## Crystals of space group Fm-3m and their calculated band gaps

This table gives the band gaps of 11 crystals of space group Fm-3m as calculated with GLLB-SC in GPAW. The structures used here had been relaxed beforehand with a different method, r2SCAN. The mean atomic mass in the table is not a calculated result but follows directly from the formula.

| crystal | band gap (eV) | mean atomic mass (u) |
|---|---|---|
| Rb2KAlF6 | 12.62 | 35.1 |
| K3SbCl6 | 5.22 | 45.2 |
| K2SnCl6 | 4.69 | 45.5 |
| Rb2SnCl6 | 4.80 | 55.8 |
| Li3Bi | 1.15 | 57.4 |
| Cs2GeCl6 | 4.27 | 61.2 |
| Cs2SnCl6 | 5.09 | 66.4 |
| Cs2InAgCl6 | 2.51 | 70.1 |
| AlPb2BiO6 | 1.40 | 74.6 |
| Cs2KSbI6 | 3.83 | 118.8 |
| Cs2HfI6 | 3.64 | 134.0 |

In the band gap column, the top value is found for Rb2KAlF6 and the bottom value for Li3Bi, 12.62 eV and 1.15 eV respectively. The mean atomic mass and the band gap move mostly in opposite directions: a higher mean atomic mass usually goes with a smaller band gap.

Cs2KSbI6 and Li3Bi go against this tendency: Cs2KSbI6 has the higher mean atomic mass (118.8 u against 57.4 u), yet its band gap is larger, 3.83 eV against 1.15 eV. A mean band gap of 6.59 eV is found for the 4 crystals that contain potassium, compared with 3.27 eV for all others. The band gap increases step by step in the series K2SnCl6 4.69 eV, Rb2SnCl6 4.80 eV, Cs2SnCl6 5.09 eV, in which one element descends through its group.